Calculated lattice parameter a and density of crystals of the CsCl type

The following table collects lattice parameter a and density for 8 crystals of the CsCl type. These are calculated values, obtained with PET-MAD-S 1.6 using UPET. Unlike the other columns, the mean atomic mass does not come from the calculations but from the formula of each crystal.

| crystal | a (Å) | mean atomic mass (u) | density (g/cm³) |
|---|---|---|---|
| CaLi | 3.98 | 24 | 1.235 |
| NaBr | 3.69 | 51 | 3.412 |
| ZnAg | 3.15 | 87 | 9.241 |
| WSi | 3.04 | 106 | 12.555 |
| MgTl | 3.63 | 114 | 7.924 |
| PbS | 3.63 | 120 | 8.280 |
| CaTl | 3.85 | 122 | 7.104 |
| SrTl | 4.06 | 146 | 7.265 |

Among the crystals in the table, SrTl has the largest lattice parameter a (4.06 Å), and WSi has the smallest lattice parameter a (3.04 Å). Crystals with a higher density tend to have a smaller lattice parameter a. SrTl and NaBr are one example that goes against this tendency. SrTl has the higher density (7.265 g/cm³ against 3.412 g/cm³), but its lattice parameter a is larger: 4.06 Å against 3.69 Å. The mean lattice parameter a is 3.85 Å for the 3 crystals that contain thallium, and 3.50 Å for those that do not.